The table below lists the Young's modulus, volume per atom, Poisson's ratio and maximum zone-centre phonon frequency without LO shift of 6 crystals that contain selenium, all calculated with LDA in SIESTA 5.4.2.

```
crystal           Young's modulus (GPa)  volume per atom (Å³)  Poisson's ratio  max. phonon at Γ, no LO shift (cm⁻¹)
Pb3TeSeS (P3m1)                    82.0                  28.6            0.269                                 200.5
In2TeSe (R3m)                      42.3                  30.7            0.275                                 218.2
GaInTeSe (P-6m2)                   44.4                  28.9            0.271                                 295.6
MoTeSe (P-6m2)                    100.5                  21.9            0.202                                 335.7
Re2SeS3 (P3m1)                     92.2                  17.0            0.229                                 373.7
LiInSe2 (P3m1)                     34.6                  24.9            0.341                                 422.4
```

Looking at the volume per atom, the two ends are In2TeSe (30.7 Å³) and Re2SeS3 (17.0 Å³). In general, the maximum zone-centre phonon frequency without LO shift goes down as the volume per atom goes up, although not in every case. This does not hold for In2TeSe and Pb3TeSeS, though: the volume per atom of In2TeSe is larger (30.7 Å³ compared with 28.6 Å³), yet its maximum zone-centre phonon frequency without LO shift is higher than that of Pb3TeSeS (218.2 cm⁻¹ compared with 200.5 cm⁻¹). On average, the volume per atom is 28.2 Å³ for the 3 crystals that contain indium and 22.5 Å³ for the rest. The volume per atom is almost the same for Pb3TeSeS (28.6 Å³) and GaInTeSe (28.9 Å³), while the maximum zone-centre phonon frequency without LO shift differs clearly: 200.5 cm⁻¹ against 295.6 cm⁻¹.